Table of ionisation energy, minimum direct gap and electron affinity: films with (110) faces that contain iodine

For 10 films with (110) faces that contain iodine, the ionisation energy, minimum direct gap and electron affinity below were computed with PBEsol using GPAW 26.7.0.

```
crystal          crystal structure                     film  ionisation energy (eV)  minimum direct gap (eV)  electron affinity (eV)
Rb2Na3I5(110)                    –  11 Å, Rb at the surface                     4.4                    3.231                    1.19
CsI(110)                 CsCl type                   12.7 Å                     5.0                    3.478                    1.49
Cs5I2Cl3(110)                    –   14 Å, I at the surface                     5.0                    3.306                    1.73
Rb2IBr(110)                 P4/mmm                   17.7 Å                     5.7                    3.994                    1.75
Na2Li3I5(110)                    –  10 Å, Na at the surface                     5.1                    3.225                    1.86
AgI(110)                 rock salt                    8.5 Å                     5.2                    1.032                    4.16
Li3Ag2I5(110)                    –  10 Å, Ag at the surface                     5.9                    1.704                    4.18
Ag3IBr2(110)                I4/mmm                    8.7 Å                     5.2                    1.590                    4.41
PtI2(110)                   P2_1/c                   10.3 Å                     5.4                    0.593                    4.77
Cs2SnI4Br2(110)               Imm2                   13.2 Å                     5.7                    0.537                    5.16
```

In most pairs of crystals, the one with the higher ionisation energy also has the larger electron affinity. The trend fails for Rb2IBr(110) against Ag3IBr2(110). With the higher ionisation energy (5.7 eV against 5.2 eV), Rb2IBr(110) has the smaller electron affinity (1.75 eV against 4.41 eV). Li3Ag2I5(110) has the highest ionisation energy in the table, 5.9 eV, and Rb2Na3I5(110) the lowest, 4.4 eV.